In what follows, 15 point defects in crystals that contain platinum are compared by their density of states near the Fermi level, change in volume per atom and distance to the site's neighbours, all calculated with PBEsol in the unnamed plane-wave code.

```
crystal,crystal structure,defect,DOS within 0.4 eV of the Fermi level (states/eV per atom),change in volume (%),mean distance to neighbours (Å)
V3Pt,Pm-3n,"Co-doped, cell of 32 atoms",1.2,-1.2,2.5898
Al6Ni3PtRu2,P4/mmm,"Fe-doped, cell of 48 atoms",0.4,-0.6,2.6847
AgPt3,Cu3Au type,16.7% Ga,0.6,-0.5,2.7825
Pt2SiGe,Pm,"Pd-doped, cell of 32 atoms",0.3,-0.2,2.6836
PtSi,Pnma,"6.25% Pd, −2% biaxial strain in the (001) plane",0.2,0.0,2.6399
Al2Pt,antifluorite,6.25% Zn,0.4,0.1,2.5909
MnFe2Ni6Pt3,Pmm2,16.7% Li,0.8,0.4,2.5931
Fe9CoPt2,P2/m,5.56% Mn,0.8,0.4,2.7075
Sr2Cd5Pt5,Amm2,16.7% Ba,0.4,0.6,3.5461
TiPt8,I4/mmm,6.25% Au,0.8,0.8,2.8012
Pt2Si,P-62m,11.1% Ge,0.2,0.8,2.5566
Co3Ni3Pt2,Pmmm,"Ru-doped, cell of 32 atoms",1.3,0.8,2.5811
Fe3Co5Pt8,Amm2,20% Mn,1.0,1.1,2.6734
Ga3Pt2,P-3m1,11.1% Cd,0.3,2.1,2.7324
Pt3Sn4,R-3m,25% Pb,0.4,2.9,2.9281
```

At the top of the range in change in volume per atom stands Pt3Sn4 with 25% Pb with 2.9 %, while Co-doped V3Pt, with -1.2 %, sits at the bottom. Across these crystals, the distance to the site's neighbours does not follow the change in volume per atom in any evident way.